All values in the following table come from HSE06 calculations in the unnamed plane-wave code and give the maximum gap near the Fermi level and change in volume per atom of 13 point defects in crystals that contain strontium.

```
crystal    crystal structure                      defect  max. gap near the Fermi level (eV)  change in volume (%)
SrGa2Te4                Cccm  Ag-doped, cell of 28 atoms                                 0.7                  −1.7
SrTiO3                I4/mcm  Mg-doped, cell of 40 atoms                                 3.6                  −1.7
SrLu2O4                 Cmcm  Ca-doped, cell of 28 atoms                                 4.7                  −1.2
SrHfO3                I4/mcm                    12.5% Ta                                 5.0                  −0.6
SrCuSeF               P4/nmm                    12.5% Na                                 2.3                   0.0
Sr2GeO4                 Ama2  La-doped, cell of 28 atoms                                 2.9                   0.0
Sr3MoO6               P2_1/c   S-doped, cell of 40 atoms                                 3.1                   2.5
SrAl4O7                 C2/c  Pb-doped, cell of 48 atoms                                 2.4                   2.8
Sr2SnO4                 Cmce  Bi-doped, cell of 28 atoms                                 2.0                   4.0
Sr2NbAlO6              Fm-3m   S-doped, cell of 40 atoms                                 4.0                   4.3
Sr3SiO                  Pnma   P-doped, cell of 40 atoms                                 0.9                   4.7
SrO2                    Cmcm                      25% Ba                                 4.3                   5.5
Sr2TiO4               I4/mmm   P-doped, cell of 35 atoms                                 1.8                   6.6
```

We could not find any clear connection between the maximum gap near the Fermi level and the change in volume per atom in these crystals.